### Crystals of space group Fm-3m that contain oxygen: maximum zone-centre phonon frequency without LO shift, density, elastic constant C11 and lattice parameter a

For 13 crystals of space group Fm-3m that contain oxygen, the table gives maximum zone-centre phonon frequency without LO shift, density, elastic constant C11 and lattice parameter a. Everything in it was computed with MACE-MPA-0 in MACE 0.3.16.

\begin{tabular}{lrrrr}
\hline
crystal & max. phonon at Γ, no LO shift (cm⁻¹) & density (g/cm³) & C11 (GPa) & a (Å) \\
\hline
Mg6MnO8 & 573.87 & 3.548 & 231 & 8.5062 \\
LiPb2IO6 & 660.83 & 8.054 & 113 & 8.0992 \\
Ba2AlSbO6 & 661.84 & 6.556 & 200 & 8.0736 \\
ScPb2AsO6 & 706.63 & 8.253 & 250 & 7.9752 \\
Sr2LaTiO6 & 717.32 & 4.886 & 203 & 8.5394 \\
K2NbRuO6 & 788.32 & 4.779 & 309 & 7.9984 \\
K2HfRuO6 & 790.69 & 5.747 & 310 & 8.0644 \\
K2TaSbO6 & 809.69 & 6.073 & 329 & 8.0495 \\
BaCaHf2O6 & 817.97 & 7.301 & 325 & 8.3082 \\
LaYSc2O6 & 830.45 & 5.188 & 341 & 8.0913 \\
KHf2AlO6 & 844.10 & 6.129 & 306 & 8.2549 \\
SrCaHf2O6 & 853.43 & 6.887 & 342 & 8.2428 \\
KHf2TiO6 & 874.42 & 6.489 & 329 & 8.2066 \\
\hline
\end{tabular}

- The highest maximum zone-centre phonon frequency without LO shift here belongs to KHf2TiO6, at 874.42 cm⁻¹. The lowest maximum zone-centre phonon frequency without LO shift belongs to Mg6MnO8, at 573.87 cm⁻¹.
- There is a general tendency for the elastic constant C11 to be higher where the maximum zone-centre phonon frequency without LO shift is higher, with some exceptions.
- It doesn't hold for KHf2AlO6 and K2TaSbO6. With 844.10 cm⁻¹ against 809.69 cm⁻¹, KHf2AlO6 has the higher maximum zone-centre phonon frequency without LO shift of the two, yet its elastic constant C11 (306 GPa) is lower than that of K2TaSbO6 (329 GPa).
- The same thing happens with Ba2AlSbO6 and Mg6MnO8. The maximum zone-centre phonon frequency without LO shift of Ba2AlSbO6 is higher than that of Mg6MnO8 (661.84 cm⁻¹ vs. 573.87 cm⁻¹), yet its elastic constant C11 is lower (200 GPa vs. 231 GPa).
- The mean maximum zone-centre phonon frequency without LO shift is 836.12 cm⁻¹ among the 5 crystals that contain hafnium and 718.62 cm⁻¹ among the remaining ones.